A table of lattice parameter a, density of states near the Fermi level and minimum optical phonon frequency for crystals of space group P4/mmm that contain carbon

Calculations with rev-vdW-DF2 in CP2K supply the lattice parameter a, density of states near the Fermi level and minimum optical phonon frequency of 7 crystals of space group P4/mmm that contain carbon, which the following table sets side by side.

```
crystal  a (Å)  DOS within 0.2 eV of the Fermi level (states/eV per atom)  min. optical phonon at Γ (cm⁻¹)
ZrNbC2   3.255                                                        0.3                            216.2
ZrHfC2   3.304                                                        0.1                            180.5
ZrTiC2   3.216                                                        0.2                            240.2
TiAlC2   3.041                                                        0.5                            202.8
HfTaC2   3.201                                                        0.3                            159.2
TiNbCN   3.094                                                        0.4                            236.2
HfNbCN   3.206                                                        0.4                            174.7
```

No crystal here has a lattice parameter a above that of ZrHfC2, 3.304 Å, and none falls below that of TiAlC2, 3.041 Å. The table shows an opposing tendency: a larger lattice parameter a usually goes with a lower density of states near the Fermi level. Compare ZrNbC2 with ZrTiC2. The lattice parameter a is larger for ZrNbC2, 3.255 Å against 3.216 Å, and still the density of states near the Fermi level of ZrNbC2 is higher: 0.3 states/eV per atom against 0.2 states/eV per atom. Similar lattice parameters a do not guarantee similar densities of states near the Fermi level. ZrTiC2 has 3.216 Å and 0.2 states/eV per atom, while HfNbCN has 3.206 Å and 0.4 states/eV per atom.